Films that contain selenium: calculated band gap and ionisation energy

Here I collect 15 films that contain selenium and give their band gap and ionisation energy, each calculated with LAK using VASP. All structures come from an earlier relaxation with PBE.

| crystal | crystal structure | film | band gap (eV) | ionisation energy (eV) |
|---|---|---|---|---|
| Pb6SeS5(100) | C2/m | 12.8 Å | 1.6 | 4.7 |
| MgSe(110) | rock salt | 11.7 Å | 1.9 | 5.3 |
| Bi2SeO2(101) | I4/mmm | 3.7 Å | 2.0 | 5.3 |
| Cd2TeSe(11-20) | P3m1 | 11.3 Å | 1.7 | 5.7 |
| Pb3TeSe2(100) | Immm | 4.5 Å | 1.3 | 4.7 |
| SnPb2Se2S(11-20) | P3m1 | 8.6 Å | 1.3 | 4.6 |
| Ge3TeSeS(010) | Cm | 4.0 Å | 1.3 | 5.2 |
| InAgSe2(110) | I-42d | 4.4 Å | 2.2 | 6.1 |
| MgCdSeS(11-20) | R3m | 8.4 Å | 2.8 | 6.6 |
| TlBiSe2(11-20) | R-3m | 10.8 Å | 0.4 | 4.6 |
| BaSeO4(100) | Pnma | 13.7 Å | 4.2 | 6.1 |
| NaBiTeSe(11-20) | R3m | 4.4 Å | 1.9 | 5.0 |
| NaBiSeS(11-20) | R3m | 8.3 Å | 2.1 | 5.1 |
| PbSe(110) | rock salt | 13.1 Å | 1.4 | 4.9 |
| CdSe(110) | zinc blende | 11.0 Å | 1.8 | 6.1 |

Averaged over the 3 crystals that contain cadmium, the ionisation energy is 6.1 eV, compared with 5.1 eV for the remaining crystals. On the whole, the band gap is larger where the ionisation energy is higher, though not in every case. Compare Cd2TeSe(11-20) with NaBiSeS(11-20). Although Cd2TeSe(11-20) has the higher ionisation energy, 5.7 eV against 5.1 eV, its band gap of 1.7 eV is smaller than that of NaBiSeS(11-20), 2.1 eV. Comparing Ge3TeSeS(010) with Pb6SeS5(100) gives another exception. With 5.2 eV against 4.7 eV, the ionisation energy of Ge3TeSeS(010) is higher, whereas its band gap is smaller: 1.3 eV against 1.6 eV.